**Calculated longitudinal speed of sound and maximum zone-centre phonon frequency without LO shift of crystals of space group Immm**

Listed below are 10 crystals of space group Immm together with their longitudinal speed of sound and maximum zone-centre phonon frequency without LO shift, as calculated with PBEsol using the unnamed code.

<table>
<tr><th>crystal</th><th>longitudinal speed of sound (km/s)</th><th>max. phonon at Γ, no LO shift (cm⁻¹)</th></tr>
<tr><td>Y2Se3</td><td>3.998</td><td>204.75</td></tr>
<tr><td>Si3SnO8</td><td>9.402</td><td>910.66</td></tr>
<tr><td>Ir3WO8</td><td>5.946</td><td>774.90</td></tr>
<tr><td>Mn2ZnS3</td><td>5.061</td><td>271.94</td></tr>
<tr><td>VNi2</td><td>6.602</td><td>278.17</td></tr>
<tr><td>Pb3SeS2</td><td>3.542</td><td>203.21</td></tr>
<tr><td>Hf2AlSi2</td><td>5.430</td><td>452.08</td></tr>
<tr><td>Y3In2N5</td><td>6.674</td><td>570.07</td></tr>
<tr><td>Ru3WO8</td><td>7.022</td><td>775.65</td></tr>
<tr><td>Ba2SrS3</td><td>4.500</td><td>211.61</td></tr>
</table>

The longitudinal speed of sound ranges from 3.542 km/s for Pb3SeS2 to 9.402 km/s for Si3SnO8. In general, a higher maximum zone-centre phonon frequency without LO shift goes with a higher longitudinal speed of sound, although the trend is not strict. The trend does not hold for Ir3WO8 and VNi2. Although the maximum zone-centre phonon frequency without LO shift of Ir3WO8 is higher, at 774.90 cm⁻¹ compared with 278.17 cm⁻¹, its longitudinal speed of sound is lower: 5.946 km/s against 6.602 km/s.